We calculate the electron affinity, mean nearest-neighbour distance and minimum direct gap of 6 films with (10-10) faces that contain sulfur with PBE, running SIESTA 5.4.2, and collect the results in this table.

```
crystal,crystal structure,film,electron affinity (eV),mean nearest-neighbour distance (Å),minimum direct gap (eV)
CdS(10-10),wurtzite,14.3 Å,4.39,2.529,1.5
PbSnS2(10-10),R-3m,6.0 Å,3.88,2.688,0.5
Zn4Se3S(10-10),–,"14 Å, S at the surface",4.02,2.403,1.8
CdPbSeS(10-10),P6_3mc,3.6 Å,3.70,2.657,1.6
NaS(10-10),P-62m,17.6 Å,3.37,2.501,0.9
MgS(10-10),P6_3mc,10.5 Å,3.86,2.400,0.2
```

The table's largest mean nearest-neighbour distance belongs to PbSnS2(10-10) (2.688 Å), its smallest to MgS(10-10) (2.400 Å). We see no clear link between the mean nearest-neighbour distance and the minimum direct gap across this table. Zn4Se3S(10-10) and MgS(10-10) have nearly the same mean nearest-neighbour distance (2.403 Å and 2.400 Å) but clearly different minimum direct gaps (1.8 eV and 0.2 eV).